Films with (10-11) faces: surface energy and mean nearest-neighbour distance

I calculated the surface energy and mean nearest-neighbour distance of 8 films with (10-11) faces with SevenNet-0 in SevenNet, and the results are in the table below.

| crystal | crystal structure | film | surface energy (J/m²) | mean nearest-neighbour distance (Å) |
|---|---|---|---|---|
| MgSiO3(10-11) | R-3 | 7.9 Å | 1.578 | 1.7818 |
| TaN(10-11) | P-62m | 7.3 Å | 1.476 | 2.0463 |
| La2O3(10-11) | P-3m1 | 11.8 Å | 0.881 | 2.3014 |
| AlCu4(10-11) | R-3m | 9.0 Å | 1.214 | 2.4781 |
| CaSi2(10-11) | R-3m | 16.1 Å | 0.713 | 2.6269 |
| BaCd2P2(10-11) | P-3m1 | 3.4 Å | 0.376 | 2.7085 |
| Al4Cd(10-11) | R-3m | 10.0 Å | 0.485 | 2.7921 |
| LaAl2Pb2(10-11) | P-3m1 | 3.6 Å | 0.590 | 2.9137 |

On the whole, the surface energy tends to be lower where the mean nearest-neighbour distance is larger. This does not hold for LaAl2Pb2(10-11) and BaCd2P2(10-11). Although LaAl2Pb2(10-11) has a larger mean nearest-neighbour distance, 2.9137 Å against 2.7085 Å, its surface energy of 0.590 J/m² is higher than the 0.376 J/m² of BaCd2P2(10-11). The mean nearest-neighbour distance ranges from 1.7818 Å for MgSiO3(10-11) to 2.9137 Å for LaAl2Pb2(10-11).